Table of density and mean nearest-neighbour distance for crystals that contain oxygen

The density and mean nearest-neighbour distance of 13 crystals that contain oxygen were calculated with rigid-ion Morse, using LAMMPS, and are collected in the table. The mean atomic mass needs no calculation beyond the formula itself.

\begin{tabular}{lrrrr}
\hline
crystal & structure & density (g/cm³) & mean atomic mass (u) & mean nearest-neighbour distance (Å) \\
\hline
MgSn2O5 & Cmcm & 5.462 & 42.71 & 1.998 \\
SrCaGe2O6 & P4/mmm & 5.637 & 36.90 & 2.041 \\
CoNi3O4 & P2/m & 6.691 & 37.38 & 2.098 \\
ZnNi4O5 & R-3m & 6.888 & 38.01 & 2.092 \\
ZnSnO3 & R3m & 6.686 & 46.42 & 2.013 \\
Mg3Mn4O7 & Immm & 4.647 & 28.90 & 2.165 \\
SrCaTi2O6 & R3 & 4.080 & 31.94 & 2.011 \\
SiGeO4 & R-3m & 2.412 & 27.45 & 1.650 \\
Mg3Zn2O5 & I4/mmm & 5.044 & 28.37 & 2.088 \\
ZrTiZn2O6 & R3 & 5.515 & 36.58 & 1.981 \\
SnO2 & I4/mmm & 2.767 & 50.24 & 1.918 \\
BaSiO3 & P2\_12\_12\_1 & 4.306 & 42.68 & 1.794 \\
CaLi2GeO4 & I-42m & 3.583 & 23.82 & 1.872 \\
\hline
\end{tabular}

There is a general tendency for the density to increase with the mean nearest-neighbour distance. Mg3Mn4O7 and ZnSnO3 go against this: Mg3Mn4O7 has the larger mean nearest-neighbour distance (2.165 Å against 2.013 Å), yet its density is lower (4.647 g/cm³ against 6.686 g/cm³).